Calculated band gaps for crystals that contain magnesium

The following table gives the band gaps for 10 crystals that contain magnesium. These values come from MS-B86bl calculations carried out in VASP. Mean atomic masses are obtained from the formula and are not results of the calculations.

| crystal | structure | mean atomic mass (u) | band gap (eV) |
|---|---|---|---|
| Mg3Te2Se | Immm | 68 | 0.832 |
| MgAuAs | P6_3mc | 99 | 0.000 |
| MgSiAs2 | I-42d | 51 | 1.522 |
| MgCd2O3 | P3m1 | 50 | 0.490 |
| MgHg2O3 | P3m1 | 79 | 0.000 |
| GdMg2Pt9 | R-3m | 163 | 0.000 |
| MgGeP2 | I-42d | 40 | 1.819 |
| GdMg2Ni9 | R-3m | 61 | 0.000 |
| MgZr3 | I4/mmm | 74 | 0.000 |
| MgTe | rock salt | 76 | 0.781 |

The mean atomic mass mostly decreases as the band gap increases. MgTe departs from this trend. Its band gap is larger than that of GdMg2Ni9 (0.781 eV against 0.000 eV), yet its mean atomic mass is higher (76 u against 61 u).